# Overview of the calculated Debye temperature, shear modulus and formation energy of crystals that contain selenium

Calculations with PET-OMAD-S in UPET were carried out for 10 crystals that contain selenium. The resulting Debye temperature, shear modulus and formation energy are summarized in the table.

```
crystal             structure  elastic Debye temperature (K)  shear modulus (GPa)  formation energy (eV/atom)
ZnHg3Te2SeS                Cm                         154.50                14.86                      -0.230
Cd8Te6SeS               F-43m                         156.63                12.64                      -0.417
CdCu2SnSe4               Ama2                         187.13                15.05                      -0.279
Cd6Te5Se                 P2/m                         197.91                22.85                      -0.290
Pd4Te3Se4S                 P1                         208.34                22.35                      -0.276
Zn3CdTe3Se                R3m                         209.28                20.77                      -0.436
LaGaSe3      cubic perovskite                         237.25                25.76                      -0.814
AlInSe3                   R-3                         253.78                25.57                      -0.627
Mg2SeS                    R3m                         267.93                14.60                      -1.308
Zr8TeSe3N8               Imm2                         451.67                74.66                      -1.723
```

The highest formation energy in the table is found for ZnHg3Te2SeS (-0.230 eV/atom), and the lowest formation energy for Zr8TeSe3N8 (-1.723 eV/atom). Across the table, a higher Debye temperature mostly coincides with a lower formation energy. The tendency does not hold for Pd4Te3Se4S and Cd8Te6SeS. With a Debye temperature of 208.34 K, Pd4Te3Se4S exceeds Cd8Te6SeS (156.63 K), but its formation energy, -0.276 eV/atom, is higher than that of Cd8Te6SeS, -0.417 eV/atom.